Mean nearest-neighbour distance, band gap and density of crystals that contain magnesium

The table below lists mean nearest-neighbour distance, band gap and density for 12 crystals that contain magnesium, all calculated with r2SCAN in GPAW.

```
crystal	structure	mean nearest-neighbour distance (Å)	band gap (eV)	density (g/cm³)
LaMg3	Fm-3m	3.249	0.000	3.3
Mg4SiGeO8	P3m1	1.809	4.825	3.6
Mg2Sn	antifluorite	2.926	0.220	3.6
Mg3SeO2	P-3m1	2.291	0.000	4.0
Na2MgPb	P6_3/mmc	3.139	0.000	4.1
Li2Mg2BiAs	P-4m2	2.764	1.007	4.2
MgZn5Se3S3	P3m1	2.369	2.207	4.4
MgSnSeS	Pmm2	2.665	0.000	4.4
MgZnCdSe3	P3m1	2.522	1.586	4.7
MgZn3Te4	Amm2	2.660	1.819	5.1
MgZnO2	I4_1/amd	2.102	2.610	5.3
MgZn2O3	P-3m1	2.118	2.614	5.9
```

In most cases the crystal with the larger band gap has the smaller mean nearest-neighbour distance. Li2Mg2BiAs and Mg3SeO2 don't fit this. The band gap of Li2Mg2BiAs is larger (1.007 eV vs. 0.000 eV), but its mean nearest-neighbour distance of 2.764 Å is larger than the 2.291 Å of Mg3SeO2. Likewise for Mg2Sn and MgSnSeS: with 0.220 eV against 0.000 eV, Mg2Sn has the larger band gap, yet Mg2Sn is the one whose mean nearest-neighbour distance is larger (2.926 Å vs. 2.665 Å). The 4 crystals that contain oxygen have a mean band gap of 2.512 eV. For the others the mean is 0.855 eV.